Densities of states near the Fermi level for a set of crystals that contain cobalt

For 11 crystals that contain cobalt, the densities of states near the Fermi level below were computed with PBEsol using FLEUR. Before these calculations, the structures were relaxed using PBE. The column of mean atomic mass is taken from the formula alone.

| crystal | DOS within 0.2 eV of the Fermi level (states/eV per atom) | mean atomic mass (u) |
|---|---|---|
| MnFeCo2 (P2/m) | 1.065 | 57.16 |
| Al4CoCu (P4/mmm) | 0.503 | 38.40 |
| Fe2CoRu (P4/mmm) | 1.239 | 67.92 |
| TiNbCo2 (Pmm2) | 0.960 | 64.66 |
| LaCo5 (P6/mmm) | 1.669 | 72.26 |
| AlCo (Pmm2) | 0.797 | 42.96 |
| Fe3Co2Pt (Cmmm) | 0.996 | 80.08 |
| TaCo2Ru (P4/mmm) | 1.073 | 99.97 |
| MnFe5Co4 (P4/mmm) | 0.808 | 56.99 |
| NbCo3 (P6_3/mmc) | 0.999 | 67.43 |
| La2AlCoO6 (P4/mmm) | 0.366 | 45.97 |

In most pairs of crystals, the one with the higher density of states near the Fermi level also has the higher mean atomic mass. The trend fails for MnFeCo2 against Fe3Co2Pt. With the higher density of states near the Fermi level (1.065 states/eV per atom against 0.996 states/eV per atom), MnFeCo2 has the lower mean atomic mass (57.16 u against 80.08 u). The density of states near the Fermi level is highest for LaCo5, at 1.669 states/eV per atom, and lowest for La2AlCoO6, at 0.366 states/eV per atom.